The table lists electron affinity and band gap for 12 films that contain arsenic, calculated with MS2 in GPAW. The geometries of the crystals come from an earlier relaxation with PBEsol.

| crystal | crystal structure | film | electron affinity (eV) | band gap (eV) |
|---|---|---|---|---|
| AlGaInAs3(11-20) | P3m1 | 8.2 Å | 4.039 | 1.3 |
| GaIn3As2P2(010) | Cm | 10.4 Å | 4.172 | 1.1 |
| AlGa2As2N(100) | I-4m2 | 3.7 Å | 4.355 | 0.6 |
| Ga3AsP2(100) | I-4m2 | 5.8 Å | 5.015 | 0.4 |
| Ga3SbAsP(11-20) | P3m1 | 8.1 Å | 4.078 | 1.0 |
| InAs(110) | – | 9 Å, As at the surface | 3.987 | 1.1 |
| GaAs(110) | zinc blende | 4.0 Å | 3.686 | 1.7 |
| AlGaAsP(010) | Pmc2_1 | 20.4 Å | 4.094 | 1.3 |
| In3SbAs2(11-20) | P3m1 | 6.6 Å | 4.582 | 0.3 |
| GaAlAs2(11-20) | R3m | 4.0 Å | 3.703 | 1.9 |
| K4ZnAsP(11-20) | R3m | 11.3 Å | 1.989 | 0.8 |
| Cd2AsI(11-20) | R3m | 4.5 Å | 3.274 | 2.4 |

Crystals with a larger band gap tend to have a smaller electron affinity, though not in every case. The comparison of AlGaInAs3(11-20) with K4ZnAsP(11-20) runs against the tendency: the band gap of AlGaInAs3(11-20) is larger (1.3 eV against 0.8 eV), whereas its electron affinity is larger (4.039 eV against 1.989 eV). Of all the entries, Cd2AsI(11-20) reaches the largest band gap and In3SbAs2(11-20) the smallest, with 2.4 eV and 0.3 eV respectively.